## Computed formation energy and maximum zone-centre phonon frequency without LO shift across crystals that contain sulfur

Here are 11 crystals that contain sulfur with their formation energy and maximum zone-centre phonon frequency without LO shift, all calculated with PET-OMat-S in UPET 0.3.1. The calculations do not tell us whether every one of these crystals can be made, and some are known only on paper.

| crystal | formation energy (eV/atom) | max. phonon at Γ, no LO shift (cm⁻¹) |
|---|---|---|
| Cd5PbS6 (Cm) | −0.5839 | 279 |
| Li2VBiS6 (R-3) | −0.4544 | 345 |
| NaAgB2S4 (I422) | −0.4137 | 728 |
| NaVP2S7 (C2) | −0.5342 | 565 |
| MgCdS2 (R3m) | −1.0296 | 322 |
| ZnCdSeS (R3m) | −0.6413 | 261 |
| NbMn2AlS6 (R3) | −0.7739 | 339 |
| MgAl2S4 (spinel) | −1.1859 | 413 |
| GaAgTeS (Aem2) | −0.3439 | 316 |
| Nb2GaCoS2 (Pm) | −0.5779 | 400 |
| ZnPbS2 (R-3m) | −0.4714 | 255 |

The formation energy ranges from −1.1859 eV/atom for MgAl2S4 up to −0.3439 eV/atom for GaAgTeS. In this table, the formation energy does not follow the maximum zone-centre phonon frequency without LO shift in any clear way. The maximum zone-centre phonon frequency without LO shift hardly separates MgCdS2 (322 cm⁻¹) from GaAgTeS (316 cm⁻¹), while the formation energy does: −1.0296 eV/atom for MgCdS2, −0.3439 eV/atom for GaAgTeS.